## Crystals that contain tin and their calculated formation energy, density and mean nearest-neighbour distance

Listed below are the formation energy, density and mean nearest-neighbour distance of 8 crystals that contain tin. The values were calculated with Quantum ESPRESSO 7.5 at the rev-vdW-DF2 level. The mean atomic mass column is determined by the formula of each crystal, not by the calculations.

```
crystal	structure	mean atomic mass (u)	formation energy (eV/atom)	density (g/cm³)	mean nearest-neighbour distance (Å)
W2Sn2Te3Se5	P3m1	115.2	-0.11	7.630	2.73
Sn2TeSe	Pmn2_1	111.0	-0.37	6.162	2.88
GeSn3Se4	Cmc2_1	93.1	-0.41	5.845	2.68
TaSiSnC	P3m1	84.9	0.49	8.509	2.27
GeSn4C3	P6_3mc	72.9	0.75	6.366	2.26
GeSnSe2S2	C2/m	68.9	-0.28	4.877	2.54
ReMoSn2S8	P3m1	64.7	-0.39	5.332	2.51
SnCl2	fluorite	63.2	-1.16	3.816	2.99
```

Crystals with a larger mean nearest-neighbour distance tend to show a lower formation energy. An exception is provided by W2Sn2Te3Se5 and ReMoSn2S8: W2Sn2Te3Se5 has the larger mean nearest-neighbour distance (2.73 Å against 2.51 Å), yet its formation energy is higher (-0.11 eV/atom against -0.39 eV/atom). Whether all of these crystals can be synthesised is not established by calculations of this kind, and some are known only in theory.